# Mean nearest-neighbour distance and density of states near the Fermi level: calculated values for crystals that contain titanium

Below are the mean nearest-neighbour distance and density of states near the Fermi level of 12 crystals that contain titanium. Each value was computed with LDA in Quantum ESPRESSO. These calculations say nothing about whether each crystal can be made. Some of the crystals exist only on paper.

| crystal | mean nearest-neighbour distance (Å) | DOS within 0.2 eV of the Fermi level (states/eV per atom) |
|---|---|---|
| Ti3Hg (Cu3Au type) | 2.8505 | 1.226 |
| TiH2 (fluorite) | 1.8806 | 0.554 |
| LiTiS2 (P-3m1) | 2.4401 | 0.468 |
| Ti5AlRuC3 (R3m) | 2.2028 | 0.429 |
| TiTaAl4 (Amm2) | 2.6790 | 0.409 |
| Zr2HfTiSi4 (Pmm2) | 2.6419 | 0.405 |
| HfTiAl4 (F-43m) | 2.7101 | 0.389 |
| Zr2HfTiN4 (Pmm2) | 2.1851 | 0.348 |
| TiGa3 (I4/mmm) | 2.6166 | 0.346 |
| Ti2CN (P4/mmm) | 2.1070 | 0.303 |
| HfTiCN (P4/mmm) | 2.1843 | 0.279 |
| BaTiS3 (cubic perovskite) | 2.5542 | 0.263 |

Sorted by density of states near the Fermi level, the crystals show no systematic order in mean nearest-neighbour distance.